For 8 crystals of space group P4/mmm we collect here the Poisson's ratio, mean nearest-neighbour distance and elastic constant C44, obtained from calculations with SevenNet-0 in SevenNet 0.13.0.

| crystal | Poisson's ratio | mean nearest-neighbour distance (Å) | C44 (GPa) |
|---|---|---|---|
| Zn2TeSe | 0.31 | 2.7858 | 27.04 |
| TaNb2Ru3 | 0.47 | 2.7244 | 30.82 |
| HfVN2 | 0.41 | 2.1485 | 36.98 |
| Sr2ScNbO6 | 0.27 | 2.1609 | 58.18 |
| ZrTi2NbN4 | 0.32 | 2.1684 | 70.28 |
| ZrTiCN | 0.27 | 2.2122 | 101.32 |
| Sc3InN4 | 0.27 | 2.2580 | 105.41 |
| CrNi2Mo | 0.37 | 2.5311 | 113.69 |

No clear connection between the mean nearest-neighbour distance and the elastic constant C44 emerges from these data. Of the crystals in the table, Zn2TeSe has the largest mean nearest-neighbour distance, at 2.7858 Å, and HfVN2 the smallest, at 2.1485 Å.